**Maximum zone-centre phonon frequency without LO shift, density and lattice parameter a of crystals of the CsCl type**

UPET was used to calculate the maximum zone-centre phonon frequency without LO shift, density and lattice parameter a of 12 crystals of the CsCl type with PET-OMAD-S, and the results were entered in the table. Unlike the other columns, the mean atomic mass was derived from the formula rather than calculated.

| crystal | max. phonon at Γ, no LO shift (cm⁻¹) | mean atomic mass (u) | density (g/cm³) | a (Å) |
|---|---|---|---|---|
| BeNi | 494.86 | 34 | 6.5 | 2.58 |
| AlNi | 297.24 | 43 | 6.1 | 2.86 |
| YMg | 223.50 | 57 | 3.5 | 3.76 |
| TiRu | 215.35 | 74 | 8.8 | 3.04 |
| WSi | 300.98 | 106 | 12.6 | 3.03 |
| LaAg | 98.69 | 123 | 7.7 | 3.77 |
| LuRu | 148.83 | 138 | 12.9 | 3.29 |
| NbPt | 59.82 | 144 | 14.4 | 3.21 |
| SrHg | 90.20 | 144 | 8.0 | 3.91 |
| YTl | 102.97 | 147 | 9.4 | 3.73 |
| CsAu | 59.83 | 165 | 7.6 | 4.16 |
| HfW | 164.94 | 181 | 16.8 | 3.30 |

BeNi showed the highest maximum zone-centre phonon frequency without LO shift in the table (494.86 cm⁻¹), while the lowest maximum zone-centre phonon frequency without LO shift, 59.82 cm⁻¹, was found for NbPt. Crystals with a higher mean atomic mass tended to have a lower maximum zone-centre phonon frequency without LO shift. Not every crystal followed this tendency. HfW, with a mean atomic mass of 181 u, had a higher mean atomic mass than NbPt (144 u), yet its maximum zone-centre phonon frequency without LO shift of 164.94 cm⁻¹ was higher than the 59.82 cm⁻¹ of NbPt.